**Effective electron mass, lattice parameter c and lattice parameter b of crystals of space group P1 that contain nitrogen from calculation**

Using Quantum ESPRESSO with PBEsol, the effective electron mass, lattice parameter c and lattice parameter b were calculated for 10 crystals of space group P1 that contain nitrogen, and the table below presents them side by side.

```
crystal	electron mass (mₑ)	c (Å)	b (Å)
Zn6AlGa2BN8	0.249	7.528	6.3029
Mg4Si2GeSnN8	0.298	6.633	5.5021
Zn4SiGe2SnN8	0.192	6.445	5.4999
HfSi4GeN8	0.626	5.796	5.7886
Zr2HfSi3N8	1.064	5.754	5.7564
YZn2InSi2N6	0.270	5.702	5.6883
TiSi2GeN4O2	1.901	5.492	5.4751
GaInP2N4O2	0.518	5.215	5.2106
ZrHfW2N4O4	0.922	5.199	5.0451
SiGe2CN4O2	0.586	5.124	5.1216
```

Zn6AlGa2BN8 stands out with a lattice parameter c of 7.528 Å, the largest in the table, while the lattice parameter c of SiGe2CN4O2, at 5.124 Å, is the smallest. A general trend links the two properties, in that a larger lattice parameter c usually comes with a larger lattice parameter b. Mg4Si2GeSnN8 and HfSi4GeN8 run against this tendency. Mg4Si2GeSnN8 has the larger lattice parameter c (6.633 Å against 5.796 Å), while its lattice parameter b of 5.5021 Å is smaller than the 5.7886 Å of HfSi4GeN8. The 4 crystals that contain oxygen have a mean lattice parameter c of 5.258 Å, compared with 6.310 Å for the remaining ones.

Whether all of these crystals can be made is not something calculations of this kind can show, and a number of them exist only on paper.